### Crystals of four elements: band gap and mean nearest-neighbour distance

For this comparison I took 12 crystals of four elements and calculated their band gap and mean nearest-neighbour distance with HSE06+D3, using VASP 6.6.1.

| crystal | structure | band gap (eV) | mean nearest-neighbour distance (Å) |
|---|---|---|---|
| ZrWMoO8 | P3m1 | 4.8 | 1.78 |
| BiSbTe2Se | P2/m | 0.5 | 2.98 |
| AlSnPS | P3m1 | 1.6 | 2.42 |
| TeH4CN2 | P2_1/c | 4.1 | 1.19 |
| H4SeCN2 | P2_1/c | 4.9 | 1.16 |
| H2C5S2N2 | P2_1/c | 2.5 | 1.30 |
| AlGePS | P3m1 | 1.7 | 2.32 |
| H4CSN2 | P2_1/c | 5.6 | 1.14 |
| BiSb3Te4Se2 | Pm | 0.4 | 2.95 |
| AlSiPS | P3m1 | 1.9 | 2.28 |
| Sc3SbTe4Se2 | Pm | 1.3 | 2.78 |
| CuAgC4N6 | C2/m | 4.1 | 1.31 |

As a rule of thumb, the band gap and the mean nearest-neighbour distance pull in opposite directions here: where the band gap is larger, the mean nearest-neighbour distance tends to be smaller. The tendency does not hold for ZrWMoO8 compared with H2C5S2N2. Although the band gap of ZrWMoO8 is larger (4.8 eV against 2.5 eV), its mean nearest-neighbour distance, 1.78 Å, is larger than the 1.30 Å of H2C5S2N2. The mean nearest-neighbour distances range from 1.14 Å for H4CSN2 up to 2.98 Å for BiSbTe2Se. In the series AlSiPS 2.28 Å, AlGePS 2.32 Å, AlSnPS 2.42 Å, one element is replaced by its heavier neighbour in the same group each time, and the mean nearest-neighbour distance goes up each time.